### How films with (010) faces that contain germanium compare in work function and density of states near the Fermi level

Each of the 13 films with (010) faces that contain germanium in this table has its work function and density of states near the Fermi level from an LDA calculation run in VASP 6.6.1. These calculations start from structures that had already been relaxed with r2SCAN.

| crystal | crystal structure | film | work function (eV) | DOS within 0.2 eV of the Fermi level (states/eV per atom) |
|---|---|---|---|---|
| Ca2GeSn(010) | Amm2 | 9.3 Å | 3.6 | 0.65 |
| TiSiGe(010) | Fdd2 | 6.5 Å | 4.2 | 1.05 |
| TiNiGe2(010) | Pmn2_1 | 11.5 Å | 4.3 | 0.59 |
| ScZrGa2Ge2(010) | Amm2 | 9.7 Å | 4.3 | 0.47 |
| Ti2SiGe(010) | C2/m | 9.1 Å | 4.3 | 0.93 |
| MoSiGe(010) | Fdd2 | 11.0 Å | 4.6 | 0.67 |
| CoNiSiGe(010) | Pmc2_1 | 11.6 Å | 4.6 | 0.36 |
| Pd2SiGe(010) | Pmc2_1 | 12.3 Å | 4.7 | 0.42 |
| WMoSi3Ge(010) | Amm2 | 4.6 Å | 4.7 | 0.66 |
| TiGe2(010) | Fddd | 8.5 Å | 4.7 | 0.54 |
| NiPdGe2(010) | P2_1/m | 7.0 Å | 4.8 | 0.44 |
| CoPtSiGe(010) | Pmc2_1 | 18.1 Å | 5.0 | 0.33 |
| Cu2GeSe3(010) | Imm2 | 5.8 Å | 5.1 | 0.25 |

A larger work function generally goes with a lower density of states near the Fermi level here, although individual crystals may not follow it. One pair that goes against it is WMoSi3Ge(010) and ScZrGa2Ge2(010). Although WMoSi3Ge(010) has the larger work function, 4.7 eV compared with 4.3 eV, its density of states near the Fermi level of 0.66 states/eV per atom is higher than the 0.47 states/eV per atom of ScZrGa2Ge2(010). At the top stands Cu2GeSe3(010), whose work function of 5.1 eV is the largest in the table. At the other end lies Ca2GeSn(010), at 3.6 eV.